### Calculated formation energy and mean nearest-neighbour distance of crystals of space group R3m

The table lists the formation energy and mean nearest-neighbour distance of 13 crystals of space group R3m, as calculated with LDA in SIESTA 5.4.2.

```
crystal	formation energy (eV/atom)	mean nearest-neighbour distance (Å)
Y3Sc3InN7	-2.091	2.30
Hf2Ti2N3	-2.072	2.14
Zn2Cd2TeSe3	-0.450	2.51
Zn2PBr	-0.386	2.34
Zn5Te4S	-0.337	2.50
Al2In3As3P2	-0.323	2.48
Cd5Te4S	-0.301	2.67
InBi2SbTe6	-0.209	3.04
Hg5Te4S	-0.144	2.68
CdPbTe2	-0.112	2.85
VGaSi2	0.158	2.52
TaBiC2	0.801	2.11
Al2Au2C3	0.893	1.99
```

The formation energy cannot be told from the mean nearest-neighbour distance here, since no clear relation between the two is found. Y3Sc3InN7 and Zn2PBr have nearly the same mean nearest-neighbour distance (2.30 Å and 2.34 Å) but clearly different formation energy values (-2.091 eV/atom and -0.386 eV/atom). A steady rise in formation energy is seen down the group: Zn5Te4S -0.337 eV/atom, Cd5Te4S -0.301 eV/atom, Hg5Te4S -0.144 eV/atom. The formation energy of Al2Au2C3, 0.893 eV/atom, is the highest value in the table. At the other end, -2.091 eV/atom is obtained for Y3Sc3InN7.